Listed below are 12 crystals of space group P-4m2 with their Grüneisen parameter, Poisson's ratio and linear thermal expansion coefficient at 300 K, as obtained from PET-OMAD-S calculations in UPET 0.3.1.

```
crystal     Grüneisen parameter at 300 K  Poisson's ratio  linear thermal expansion at 300 K (×10⁻⁶/K)
Be2TeS                             1.184             0.22                                           10
ZnBeTe2                            0.967             0.25                                            9
Zn2SO                              0.689             0.34                                            5
Nb2Fe2SbAs                         1.593             0.30                                            7
Ge2SnPb                            0.326             0.33                                            3
LuYPt2Sb2                          1.407             0.28                                            8
Hf2Ni2GeSn                         1.546             0.27                                            8
Al2AsP                             0.497             0.28                                            4
Li2MgZnAs2                         1.383             0.21                                           18
Ti2NiPtGe2                         1.404             0.29                                            7
Zn2TeSe                            0.818             0.30                                            8
MgZnSe2                            0.642             0.34                                            6
```

The 3 crystals that contain tellurium have a mean Poisson's ratio of 0.26, the remaining ones a mean of 0.29. Where the linear thermal expansion coefficient at 300 K is larger, the Poisson's ratio is mostly lower. An exception is Nb2Fe2SbAs: its linear thermal expansion coefficient at 300 K is larger than that of Al2AsP (7 ×10⁻⁶/K against 4 ×10⁻⁶/K), but its Poisson's ratio is higher (0.30 against 0.28). Some of these crystals exist only on paper, and calculations of this kind do not show which of them can be made.